Calculated density and volume per atom for crystals of space group P-3m1 that contain oxygen

This entry holds the density and volume per atom of 12 crystals of space group P-3m1 that contain oxygen, as calculated with PBE in the unnamed code. The mean atomic mass is fixed by the formula and is not an output of the calculations. With PBE, calculated volumes tend to be slightly larger than measured ones. The densities are therefore slightly too low.

| crystal | density (g/cm³) | mean atomic mass (u) | volume per atom (Å³) |
|---|---|---|---|
| Cd2Cu2O | 8.04 | 73.58 | 15.19 |
| Bi2Te2O3 | 7.21 | 103.02 | 23.72 |
| Zn6O | 6.90 | 58.33 | 14.03 |
| Sb3O2 | 6.60 | 79.46 | 19.98 |
| Sc3NbO2 | 4.97 | 43.30 | 14.47 |
| Mg2Zn3O | 4.92 | 43.46 | 14.66 |
| Mg2Ti2O3 | 4.17 | 27.48 | 10.95 |
| MgZn4O | 3.88 | 50.30 | 21.50 |
| SrAl2O2 | 3.41 | 34.72 | 16.90 |
| CaLi2O2 | 2.67 | 17.19 | 10.70 |
| Mg5O | 2.08 | 22.92 | 18.25 |
| LiAl2O3 | 2.07 | 18.15 | 14.59 |

In most pairs of crystals, the one with the higher mean atomic mass also has the higher density. For MgZn4O and Sc3NbO2 the order is different: MgZn4O has the higher mean atomic mass (50.30 u versus 43.30 u), while its density (3.88 g/cm³) is lower than that of Sc3NbO2 (4.97 g/cm³).

Although MgZn4O has heavier atoms than Sc3NbO2, its density is lower. This comes entirely from the volume per atom, which is 21.50 Å³ for MgZn4O and 14.47 Å³ for Sc3NbO2. Density is mean atomic mass divided by that volume, so the extra room more than offsets the extra mass. The highest density in the table belongs to Cd2Cu2O (8.04 g/cm³), the lowest to LiAl2O3 (2.07 g/cm³).